## Films with (110) faces: mean nearest-neighbour distance and surface energy

The table lists the mean nearest-neighbour distance and surface energy of 9 films with (110) faces, all calculated with SevenNet-0 in SevenNet.

```
crystal        crystal structure    film  mean nearest-neighbour distance (Å)  surface energy (J/m²)
AlCo(110)              CsCl type   8.0 Å                               2.4183                    2.0
Zr2HfCN2(110)               I4mm   4.6 Å                               2.1705                    1.2
FeCoNi(110)                 I4mm   5.2 Å                               2.4470                    2.0
TiAg2Au(110)              P4/mmm   7.1 Å                               2.8004                    0.8
ZrPtGe(110)         half-Heusler   6.5 Å                               2.6269                    1.3
Ga2FePt(110)              P4/mmm   4.2 Å                               2.5506                    1.0
TiAu4(110)                  I4/m  13.7 Å                               2.7843                    0.7
AlSb(110)            zinc blende   6.6 Å                               2.6654                    0.4
Co(110)                      fcc   8.7 Å                               2.4458                    2.2
```

The table shows a tendency for the surface energy to drop as the mean nearest-neighbour distance rises. FeCoNi(110) and Zr2HfCN2(110) go against this tendency. FeCoNi(110) has the larger mean nearest-neighbour distance (2.4470 Å against 2.1705 Å), yet its surface energy, 2.0 J/m², is higher than that of Zr2HfCN2(110), 1.2 J/m². The mean nearest-neighbour distance is largest for TiAg2Au(110) at 2.8004 Å and smallest for Zr2HfCN2(110) at 2.1705 Å.